## Calculated mean nearest-neighbour distance and surface energy for films that contain palladium

Calculated values of mean nearest-neighbour distance and surface energy for 9 films that contain palladium follow. Method: SevenNet-l3i5, program: SevenNet 0.13.0.

| crystal | crystal structure | film | mean nearest-neighbour distance (Å) | surface energy (J/m²) |
|---|---|---|---|---|
| Fe3CoNiPd(010) | Amm2 | 5.5 Å | 2.4230 | 2.5 |
| FePd(10-10) | R-3m | 4.7 Å | 2.4434 | 1.3 |
| NiPdGe(001) | P4/nmm | 18.6 Å | 2.4483 | 1.2 |
| Fe2CoPd(110) | P4/mmm | 5.8 Å | 2.4759 | 2.7 |
| AlPd(001) | P2_13 | 4.9 Å | 2.5330 | 1.3 |
| Ni3Pd2(110) | I4/mmm | 7.6 Å | 2.5362 | 1.7 |
| Cu2PdPt(010) | C2/m | 8.2 Å | 2.5981 | 1.6 |
| PdSi(010) | Pnma | 8.6 Å | 2.4321 | 1.2 |
| Ni2Pd3PtSi3(010) | Amm2 | 15.8 Å | 2.3679 | 1.6 |

Surface energy and mean nearest-neighbour distance look unrelated across these entries. Of all entries, Cu2PdPt(010) reaches the largest mean nearest-neighbour distance (2.5981 Å), while Ni2Pd3PtSi3(010) has the smallest (2.3679 Å).